### Crystals that contain chlorine, calculated mean nearest-neighbour distance and band gap

Each row gives mean nearest-neighbour distance and band gap for one of 12 crystals that contain chlorine. The numbers were calculated with r2SCAN+D3(BJ), using the unnamed plane-wave code.

```
crystal        structure  mean nearest-neighbour distance (Å)  band gap (eV)
Sc2Bi2AsCl          P3m1                               2.8668            0.0
YCl                P-3m1                               2.7638            0.0
AuBiCl4             Cmmm                               2.6737            1.2
Ag4Br3Cl           P-43m                               2.6184            1.5
BaBiClO2            Cmcm                               2.4985            3.7
Zn6As3BrCl2         P31m                               2.4076            0.0
LiNbNCl            P-6m2                               2.2473            0.0
C4S3Cl4              P-1                               1.6564            2.0
As2H2C9S2Cl2         P-1                               1.4551            0.9
H6C12S4N2Cl2O        P-1                               1.3046            0.0
SnH9C3Cl          P2_1/m                               1.2585            5.2
H7C14N2Cl            P-1                               1.2006            0.2
```

Sorting by mean nearest-neighbour distance does not bring any clear order into the band gap.